### Results for crystals of space group Imm2 that contain nitrogen: minimum optical phonon frequency, mean nearest-neighbour distance and density

Here you find 8 crystals of space group Imm2 that contain nitrogen, each with its minimum optical phonon frequency, mean nearest-neighbour distance and density. These numbers come from PET-OMAD-S+D3(BJ) calculations run in UPET 0.3.1.

```
crystal,min. optical phonon at Γ (cm⁻¹),mean nearest-neighbour distance (Å),density (g/cm³)
B4PN3,-188.80,1.508,2.3
YScAlN3,-200.39,2.132,5.0
Al2In5As6N,33.47,2.461,5.4
YScGaN3,-147.95,2.175,5.9
YScInN3,129.21,2.267,6.5
GaIn2AsN2,82.26,2.093,6.5
GaIn2N3,100.00,2.008,6.9
Hf3Si3N8,86.45,1.862,8.0
```

The minimum optical phonon frequency is highest for YScInN3 (129.21 cm⁻¹) and lowest for YScAlN3 (-200.39 cm⁻¹). On the whole, a higher density tends to come with a higher minimum optical phonon frequency. Hf3Si3N8 and YScInN3 go against this tendency. With a density of 8.0 g/cm³, Hf3Si3N8 is above YScInN3 (6.5 g/cm³), while the minimum optical phonon frequency of Hf3Si3N8, 86.45 cm⁻¹, is lower than that of YScInN3, 129.21 cm⁻¹. In this table, imaginary phonon frequencies are listed as negative values. If you see one, the structure is not stable in the form it was computed in. Whether all of these crystals can be made is not something these calculations answer. A few of them are known only on paper.